# Calculated outward shift of the neighbours, defect formation energy, maximum shift of a host atom and density of states near the Fermi level of hafnium vacancies in crystals that contain nitrogen

We calculated the outward shift of the neighbours, defect formation energy, maximum shift of a host atom and density of states near the Fermi level of 15 hafnium vacancies in crystals that contain nitrogen. The calculations used PBEsol and were run in VASP 6.6.1.

```
crystal     crystal structure                                              defect  mean outward shift of neighbours (Å)  defect formation energy (eV)  max. shift of a host atom (Å)  DOS within 0.4 eV of the Fermi level (states/eV per atom)
ZrHfCN                   P3m1                        Hf vacancy, cell of 35 atoms                                 0.118                          6.77                          0.146                                                        0.3
Hf2Ti4C3N3                 Cm  Hf vacancy (next to 2 C and 4 N), cell of 35 atoms                                 0.062                          5.48                          0.129                                                        0.2
HfTi2N3                I4/mmm                        Hf vacancy, cell of 29 atoms                                 0.076                          3.53                          0.128                                                        0.3
ZrHf4N5                   R3m          Hf vacancy (site 1 of 4), cell of 29 atoms                                 0.269                          3.35                          0.278                                                        0.3
Hf2TiN3                I4/mmm                        Hf vacancy, cell of 29 atoms                                 0.086                          2.92                          0.138                                                        0.3
Zr2Hf3CN4                  Cm          Hf vacancy (site 2 of 3), cell of 29 atoms                                 0.107                          4.27                          0.147                                                        0.2
Hf2TaNbN4                P3m1          Hf vacancy (site 2 of 2), cell of 31 atoms                                 0.059                          2.98                          0.064                                                        0.3
ZrHf6InN8               Fm-3m                        Hf vacancy, cell of 31 atoms                                 0.066                          2.52                          0.083                                                        0.2
Hf3CN2                   C2/m          Hf vacancy (site 1 of 4), cell of 23 atoms                                 0.091                          4.56                          0.116                                                        0.2
HfNbCN                  P-6m2                        Hf vacancy, cell of 31 atoms                                 0.053                          5.37                          0.069                                                        0.3
Hf3TiN4                 Pm-3m                        Hf vacancy, cell of 31 atoms                                 0.036                          3.24                          0.092                                                        0.3
Zr2Hf2CN3                Imm2  Hf vacancy (next to 2 C and 4 N), cell of 31 atoms                                 0.092                          4.85                          0.134                                                        0.2
HfTi3CN                  Amm2                        Hf vacancy, cell of 23 atoms                                 0.042                          4.82                          0.102                                                        0.7
Hf3C2N                 I4/mmm  Hf vacancy (next to 5 C and 1 N), cell of 29 atoms                                 0.088                          7.77                          0.117                                                        0.2
ZrHf4CN4                  R3m          Hf vacancy (site 2 of 4), cell of 29 atoms                                 0.097                          5.38                          0.118                                                        0.2
```

The Hf vacancy in ZrHf4N5 has the largest maximum shift of a host atom in the table, 0.278 Å. The Hf vacancy in Hf2TaNbN4 has the smallest, 0.064 Å. As a tendency, the outward shift of the neighbours is larger in crystals whose maximum shift of a host atom is larger. The Hf vacancy in Hf2Ti4C3N3 and the Hf vacancy in Hf3CN2 break the tendency. With 0.129 Å, the Hf vacancy in Hf2Ti4C3N3 has a larger maximum shift of a host atom than the Hf vacancy in Hf3CN2, which has 0.116 Å. Yet the outward shift of the neighbours of the Hf vacancy in Hf2Ti4C3N3, 0.062 Å, is smaller than that of the Hf vacancy in Hf3CN2, 0.091 Å. The Hf vacancy in Hf2TiN3 and the Hf vacancy in ZrHf4CN4 form one more exception. The maximum shift of a host atom is larger for the Hf vacancy in Hf2TiN3 (0.138 Å) than for the Hf vacancy in ZrHf4CN4 (0.118 Å). The outward shift of the neighbours, however, is smaller for the Hf vacancy in Hf2TiN3. It is 0.086 Å, compared with 0.097 Å for the Hf vacancy in ZrHf4CN4. Of the crystals in the table, 6 contain zirconium. They average 0.151 Å in maximum shift of a host atom. The remaining crystals average 0.106 Å.

All defects here are neutral. The energies refer to exchange of atoms with the pure elements.